Computed elastic constant C33, shear modulus, elastic constant C13 and volume per atom, crystals that contain tin

The table lists the elastic constant C33, shear modulus, elastic constant C13 and volume per atom of 10 crystals that contain tin, calculated with r2SCAN+D3(BJ) in VASP.

```
crystal  structure  C33 (GPa)  shear modulus (GPa)  C13 (GPa)  volume per atom (Å³)
SnTe2         R-3m         32                11.91      19.73                 31.86
SnSe2         R-3m         27                18.43      10.85                 26.27
SnSe2    CdI2 type         28                19.93      12.51                 26.29
AlSnPS        P3m1         30                21.32      13.66                 24.25
SnSeS         P3m1         28                21.49      11.75                 24.55
SnS2          R-3m         30                22.68      10.68                 22.98
HfSnS4        P3m1         33                23.52       9.41                 22.72
MgSnAs2      I-42d         76                25.13      46.35                 27.17
CdSnAs2      I-42d         79                25.70      47.79                 27.93
Si2SnC       I-42d        172                80.28      87.22                 16.76
```

Sorting by shear modulus shows a tendency: a higher shear modulus is usually paired with a higher elastic constant C33. The tendency does not hold for SnSeS and SnTe2. Although SnSeS has the higher shear modulus, 21.49 GPa against 11.91 GPa, its elastic constant C33 of 28 GPa is lower than the 32 GPa of SnTe2.